The table lists the calculated gap between filled and empty levels, outward shift of the neighbours and defect formation energy of 15 oxygen vacancies, obtained with PBEsol in VASP.

```
crystal,crystal structure,defect,gap between filled and empty levels (eV),mean outward shift of neighbours (Å),defect formation energy (eV)
PbGeO3,C2/m,"O vacancy (next to 2 Ge), cell of 29 atoms",0.39,0.137,3.81
CdSb2O6,P-31m,"O vacancy, cell of 26 atoms",1.33,-0.072,3.50
Si2SnO6,C2,"O vacancy (site 2 of 3), cell of 35 atoms",2.86,-0.249,5.28
Mg5ZnO6,Cmmm,"O vacancy (site 3 of 4), cell of 23 atoms",1.52,-0.033,5.66
SnSiO4,P2,"O vacancy (site 4 of 6), cell of 35 atoms",2.84,-0.296,2.02
YNbO4,P2_1,"O vacancy (site 1 of 4), cell of 23 atoms",0.06,0.085,5.54
Na4SnO3,Cc,"O vacancy (site 2 of 3), cell of 31 atoms",0.48,0.086,4.34
K4Br2O,I4/mmm,"O vacancy, cell of 34 atoms",0.21,0.195,4.42
HfSn3O8,Pmmm,"O vacancy (site 1 of 4), cell of 23 atoms",0.84,-0.022,4.19
BaSnO3,P4/mmm,"O vacancy (site 1 of 2), −3% biaxial strain in the (001) plane, cell of 29 atoms",1.04,-0.171,3.83
Mg2Zn3O5,Imm2,"O vacancy (site 2 of 3), cell of 29 atoms",1.65,-0.102,4.82
WO3,P4/nmm,"O vacancy (next to 1 W), cell of 31 atoms",0.00,0.350,3.87
AlGaIn2O6,Cm,"O vacancy (next to 1 Al and 2 Ga), cell of 29 atoms",1.84,-0.051,4.44
MgO,P4_2/mnm,"O vacancy, cell of 31 atoms",2.03,0.010,0.77
AlGaO3,R32,"O vacancy (site 1 of 2), cell of 39 atoms",3.24,-0.097,5.05
```

The O vacancy in WO3 has the largest outward shift of the neighbours in the table, at 0.350 Å, and the O vacancy in SnSiO4 the smallest, at -0.296 Å. Crystals with a larger gap between filled and empty levels generally have a smaller outward shift of the neighbours. The O vacancy in MgO departs from this: its gap between filled and empty levels is larger than that of the O vacancy in BaSnO3 (2.03 eV against 1.04 eV), yet its outward shift of the neighbours is larger (0.010 Å against -0.171 Å). The 5 crystals that contain tin have a mean outward shift of the neighbours of -0.130 Å, the others one of 0.042 Å. All defects are neutral. Their energies are given for atoms exchanged with the pure elements.